Crystals of four elements: calculated volume per atom, density and formation energy

The following table summarises calculated volume per atom, density and formation energy for 12 crystals of four elements, obtained with PBEsol in VASP 6.6.1.

```
crystal,structure,volume per atom (Å³),density (g/cm³),formation energy (eV/atom)
Al2In4Sb3P3,P3m1,28.1,4.8,-0.137
LiY2MgNi,Cmmm,22.5,4.0,-0.183
MgInP2C2,Pmm2,16.6,3.8,0.345
ZrNiPt2Ge4,Pm,16.5,10.5,-0.454
In3Ni2Au3Pd4,P3m1,15.8,12.9,-0.239
Ti3Pt3Si2Ge,P-62m,14.9,10.6,-0.951
Ba2GePbF12,C2/m,14.8,5.5,-2.910
KZr2AlO6,Pmmm,14.3,4.0,-2.901
Li2HgGeO4,C222_1,12.6,5.8,-1.595
Ca2ZnCdO4,P4/mmm,12.6,5.3,-2.093
ZrHfNb4N6,C2/m,10.9,9.2,-1.486
HfSi2SnO8,I-4m2,10.7,6.2,-2.762
```

Among all entries, the largest volume per atom is found for Al2In4Sb3P3 and the smallest volume per atom for HfSi2SnO8, with values of 28.1 Å³ and 10.7 Å³ respectively. Sorting the crystals by formation energy reveals a general tendency for the volume per atom to be larger where the formation energy is higher.

Comparing ZrHfNb4N6 with Ba2GePbF12 shows a departure from the tendency: ZrHfNb4N6 has the higher formation energy (−1.486 eV/atom versus −2.910 eV/atom) but the smaller volume per atom (10.9 Å³ versus 14.8 Å³). The 3 crystals that contain indium have a mean volume per atom of 20.2 Å³, while the mean for the remaining crystals is 14.4 Å³.

Some of these crystals exist only on paper, and calculations of this kind do not reveal whether they can be made.